The data cover 17 films with (11-20) faces. For each one the table gives the mean nearest-neighbour distance and work function. We calculated them with r2SCAN, using VASP 6.6.1.

| crystal | crystal structure | film | mean nearest-neighbour distance (Å) | work function (eV) |
|---|---|---|---|---|
| Ba2N(11-20) | R-3m | 7.8 Å | 2.51 | 1.873 |
| Y2C(11-20) | R-3m | 7.1 Å | 2.29 | 2.815 |
| YB2(11-20) | P6/mmm | 9.8 Å | 2.06 | 3.001 |
| TiTaC(11-20) | P3m1 | 6.1 Å | 2.07 | 3.317 |
| TaNbC(11-20) | P3m1 | 6.2 Å | 2.11 | 3.427 |
| LuB2(11-20) | P6/mmm | 8.0 Å | 2.02 | 3.441 |
| MgZr(11-20) | R-3m | 7.6 Å | 2.96 | 3.448 |
| ZrNbC2(11-20) | R-3m | 4.8 Å | 2.20 | 3.665 |
| NbN(11-20) | WC type | 8.8 Å | 2.16 | 4.130 |
| NiAg(11-20) | WC type | 5.4 Å | 2.46 | 4.235 |
| Cu2Ag(11-20) | P-3m1 | 5.4 Å | 2.48 | 4.256 |
| WMoC2(11-20) | P-6m2 | 8.7 Å | 2.13 | 4.502 |
| NiCuSb2(11-20) | P-3m1 | 14.2 Å | 2.54 | 4.649 |
| GaInN2(11-20) | R-3m | 9.4 Å | 2.03 | 4.790 |
| TaB2(11-20) | P6/mmm | 6.2 Å | 1.98 | 4.829 |
| CoNiSi4(11-20) | R-3m | 7.5 Å | 2.30 | 5.069 |
| AuPt(11-20) | WC type | 8.3 Å | 2.67 | 5.160 |

In this table, the work function says little about the mean nearest-neighbour distance. The work function is almost equal for LuB2(11-20) and MgZr(11-20), at 3.441 eV and 3.448 eV. The mean nearest-neighbour distance is not: 2.02 Å for LuB2(11-20), 2.96 Å for MgZr(11-20). AuPt(11-20) has the largest work function in the table, 5.160 eV. Ba2N(11-20) has the smallest work function, 1.873 eV.